For 11 point defects in crystals that contain selenium, we calculated defect formation energy and gap between filled and empty levels with LDA, using Quantum ESPRESSO 7.5. The results are given in the following table.

| crystal | crystal structure | defect | defect formation energy (eV) | gap between filled and empty levels (eV) |
|---|---|---|---|---|
| MgHgSe2 | P3m1 | Mg interstitial, cell of 37 atoms | −1.060 | 0.37 |
| Cd2SeS | Pmn2_1 | S-on-Se antisite, cell of 32 atoms | −0.294 | 0.62 |
| LiAlSe2 | R-3m | Se vacancy, cell of 27 atoms | 3.467 | 1.10 |
| PdPtSe2S2 | P2_1/c | S vacancy, cell of 23 atoms | 2.871 | 0.11 |
| ZnCdSeS | P3m1 | Zn vacancy, −1.5% biaxial strain in the (0001) plane, cell of 35 atoms | 2.693 | 0.00 |
| SiGe3Se4S4 | P1 | Ge vacancy (site 2 of 3), cell of 35 atoms | 2.757 | 0.92 |
| MoTeSe | P-3m1 | Te-on-Se antisite, +1.2% biaxial strain in the (0001) plane, cell of 24 atoms | 0.513 | 0.16 |
| SiGeSe2S2 | C2 | S-on-Se antisite, cell of 30 atoms | −0.421 | 1.46 |
| ZnCu2GeSe4 | I-4 | Cu-on-Ge antisite, cell of 32 atoms | 0.743 | 0.00 |
| CdHgTeSe | P3m1 | Hg-on-Cd antisite, cell of 36 atoms | 0.545 | 0.00 |
| Sn6Te2SeS3 | C2/m | S interstitial, cell of 25 atoms | 1.608 | 0.00 |

Comparing the gap between filled and empty levels with the defect formation energy across the table reveals no consistent pattern. The 3 crystals that contain tellurium have a mean gap between filled and empty levels of 0.05 eV, the others one of 0.57 eV. The defect energies are for neutral defects, with atoms exchanged with the pure elements.